Using VASP 6.6.1 and PBE, I worked out the defect formation energy and density of states near the Fermi level of 14 point defects in crystals that contain indium. The results are gathered in the table.

```
crystal     crystal structure                                                       defect  defect formation energy (eV)  DOS within 0.4 eV of the Fermi level (states/eV per atom)
ScGa2InSe6              P-3m1                            In interstitial, cell of 41 atoms                          −1.2                                                       0.19
In2CO                     R3m                             O interstitial, cell of 29 atoms                          −1.2                                                       0.19
AlInTe2                  R-3m                          In-on-Al antisite, cell of 28 atoms                           0.2                                                       0.26
KInSn            half-Heusler                                 Sn vacancy, cell of 23 atoms                          −0.2                                                       0.28
InAg3              Cu3Au type                             O interstitial, cell of 33 atoms                          −0.6                                                       0.29
In2CN                    R-3m                                  C vacancy, cell of 27 atoms                          −3.4                                                       0.32
In2TeSe                P4/mmm  Se-on-In antisite (next to 4 Se and 2 Te), cell of 32 atoms                           0.9                                                       0.38
Ti4AlInC2               P-6m2                            In interstitial, cell of 33 atoms                           2.1                                                       0.39
In2Ag                  I4/mcm                             N interstitial, cell of 25 atoms                           1.7                                                       0.40
InPdSn                   P3m1                                 Sn vacancy, cell of 26 atoms                           0.4                                                       0.47
Sr2GaIn2Pb               P3m1                  In vacancy (next to 3 Pb), cell of 23 atoms                           0.2                                                       0.49
BaIn4Si3               P4/mmm                                 In vacancy, cell of 31 atoms                           0.3                                                       0.50
InMo6As                  Pm-3                                 As vacancy, cell of 31 atoms                           2.9                                                       0.56
Ta6InSn                  Pm-3                                 Sn vacancy, cell of 31 atoms                           4.0                                                       1.20
```

The density of states near the Fermi level and the defect formation energy largely move in step: the higher the one, the higher the other, as a rule. The rule does not hold for the In vacancy in BaIn4Si3 compared with the In interstitial in Ti4AlInC2. Its density of states near the Fermi level is higher (0.50 states/eV per atom versus 0.39 states/eV per atom), but its defect formation energy is lower (0.3 eV versus 2.1 eV). The 3 crystals that contain tin have a mean density of states near the Fermi level of 0.65 states/eV per atom, the others one of 0.36 states/eV per atom.

I treat the defects as neutral and quote their energies for atoms exchanged with the pure elements.